Table of maximum shift of a host atom and density of states near the Fermi level for tin vacancies

Below are 10 tin vacancies with their maximum shift of a host atom and density of states near the Fermi level. All values were calculated with PBEsol using VASP.

```
crystal    crystal structure                                                defect  max. shift of a host atom (Å)  DOS within 0.4 eV of the Fermi level (states/eV per atom)
GeSn                    P3m1            Sn vacancy (site 1 of 3), cell of 23 atoms                          0.540                                                       0.26
InAg2Sn               P4/mmm                          Sn vacancy, cell of 31 atoms                          0.303                                                       0.34
LaSn3             Cu3Au type                          Sn vacancy, cell of 31 atoms                          0.074                                                       0.54
Si5Sn3                  P3m1  Sn vacancy (next to 1 Si and 3 Sn), cell of 31 atoms                          0.609                                                       0.25
Co3Sn2S2                R-3m            Sn vacancy (6-fold site), cell of 27 atoms                          0.159                                                       0.55
MgCuSn          half-Heusler                          Sn vacancy, cell of 23 atoms                          0.122                                                       0.36
Si7Sn                   P3m1                          Sn vacancy, cell of 31 atoms                          0.726                                                       0.21
Si6GeSn3                 R3m            Sn vacancy (site 3 of 3), cell of 29 atoms                          2.342                                                       0.20
Ag12Sn3Sb               Pmm2            Sn vacancy (site 1 of 3), cell of 31 atoms                          0.082                                                       0.28
Si2GeSnC2               P3m1                          Sn vacancy, cell of 23 atoms                          0.178                                                       0.23
```

As a rule, a higher density of states near the Fermi level goes with a smaller maximum shift of a host atom, though not in every case. The Sn vacancy in GeSn and the Sn vacancy in Si2GeSnC2 do not fit. The density of states near the Fermi level is higher for the Sn vacancy in GeSn (0.26 states/eV per atom against 0.23 states/eV per atom), while the maximum shift of a host atom of the Sn vacancy in GeSn is larger (0.540 Å against 0.178 Å).

The mean density of states near the Fermi level is 0.22 states/eV per atom among the 4 crystals that contain silicon and 0.39 states/eV per atom among the rest. Of all entries, the Sn vacancy in Co3Sn2S2 has the highest density of states near the Fermi level, at 0.55 states/eV per atom, and the Sn vacancy in Si6GeSn3 the lowest, at 0.20 states/eV per atom.